# Crystals that contain calcium: transverse speed of sound and elastic constant C12

For 9 crystals that contain calcium, the transverse speed of sound and elastic constant C12 were calculated in SevenNet with SevenNet-0. The results are tabulated here.

```
crystal             transverse speed of sound (km/s)  C12 (GPa)
Ca3SnO (Pm-3m)                                 2.861      36.52
Ca3InO (Pm-3m)                                 2.890      36.06
K2CaH4 (I4/mmm)                                3.028       9.19
Ca3GeS (Pm-3m)                                 3.090      22.39
NaCaO2 (P4/mmm)                                3.452      56.50
SrCaHf2O6 (P4/mmm)                             3.620      82.05
CaAl2SnO6 (R-3)                                3.827      97.68
BaCaZr2O6 (Fm-3m)                              4.134      81.76
Ca2TaAlO6 (Fm-3m)                              4.184     112.19
```

The highest elastic constant C12 belongs to Ca2TaAlO6, at 112.19 GPa. The lowest elastic constant C12 belongs to K2CaH4, at 9.19 GPa. Where the transverse speed of sound is higher, the elastic constant C12 is usually higher too. Compare K2CaH4 and Ca3SnO: transverse speed of sound 3.028 km/s against 2.861 km/s, elastic constant C12 9.19 GPa against 36.52 GPa. Despite the higher transverse speed of sound, K2CaH4 has the lower elastic constant C12.